The table lists the band gap and lattice parameter a of 7 crystals of space group R32, calculated with WC in Quantum ESPRESSO.

```
crystal	band gap (eV)	a (Å)
LaYAl2O6	4.5	5.32
LaScAl2O6	3.8	5.26
NaLiBi2O6	0.5	5.63
VMo2N3	0.0	4.87
VW2N3	0.0	4.89
LaRu2BiO6	0.0	5.75
LaTi2BiO6	0.0	5.65
```

No clear trend links the band gap to the lattice parameter a across these crystals. Averaged over the 3 crystals that contain bismuth, the lattice parameter a is 5.68 Å. For the rest it is 5.08 Å.